Films that contain phosphorus: band gap and surface energy

Calculated with PBEsol in SIESTA 5.4.2: band gap and surface energy for 14 films that contain phosphorus.

```
crystal          crystal structure    film  band gap (eV)  surface energy (J/m²)
In5As2P3(11-20)                R3m   4.2 Å            1.7                   0.54
MoP2(100)                     C2/m   7.4 Å            0.0                   1.81
Ta3As2P(010)                  Imm2   5.1 Å            0.0                   2.98
RuAsP(100)                  Pmn2_1   4.4 Å            0.0                   1.87
TaP(11-20)                 WC type   6.6 Å            0.0                   2.92
GaInP2(11-20)                  R3m   6.0 Å            0.5                   0.78
AlP(10-10)                wurtzite  13.5 Å            1.6                   0.90
NiMoP2(11-20)             P6_3/mmc   6.6 Å            0.0                   2.31
NbP(110)                    I4_1md   4.7 Å            0.0                   2.33
AlGaSbP(11-20)                P3m1   8.2 Å            1.2                   0.50
SrSnP(100)                  P4/nmm  10.8 Å            0.0                   0.80
ZrCuSiP(100)                P4/nmm   3.6 Å            0.0                   1.96
AlIn4SbP4(100)                 I-4  18.7 Å            1.1                   0.83
Al5InP6(010)                    Cm   5.9 Å            0.4                   1.06
```

Crystals with a higher surface energy mostly have a smaller band gap, with some exceptions. One exception: the surface energy of AlP(10-10) is higher than that of GaInP2(11-20), 0.90 J/m² against 0.78 J/m², yet its band gap, 1.6 eV, is larger than 0.5 eV. Al5InP6(010) is another exception: its surface energy is higher than that of SrSnP(100) (1.06 J/m² against 0.80 J/m²), yet its band gap is larger (0.4 eV against 0.0 eV). Mean surface energy: 0.80 J/m² for the 4 crystals that contain indium, 1.84 J/m² for the others. Of all entries, Ta3As2P(010) has the highest surface energy, 2.98 J/m², and AlGaSbP(11-20) the lowest surface energy, 0.50 J/m².